For 7 crystals with the rock-salt structure, the lattice parameter a and Debye temperature were calculated with HSE06, using the unnamed plane-wave code, and are collected in the table.

| crystal | a (Å) | elastic Debye temperature (K) |
|---|---|---|
| TaN | 4.3805 | 446 |
| HfN | 4.5213 | 516 |
| ZnS | 5.0778 | 426 |
| YS | 5.5030 | 366 |
| CeS | 5.5880 | 340 |
| LaS | 5.8568 | 311 |
| BaS | 6.4083 | 254 |

- Where the Debye temperature is higher, the lattice parameter a is usually smaller.
- One exception is given by HfN and TaN, with values of Debye temperature of 516 K and 446 K and values of lattice parameter a of 4.5213 Å and 4.3805 Å. Here the crystal with the higher Debye temperature, HfN, has the larger lattice parameter a.
- The Debye temperature is highest for HfN and lowest for BaS, with values of 516 K and 254 K respectively.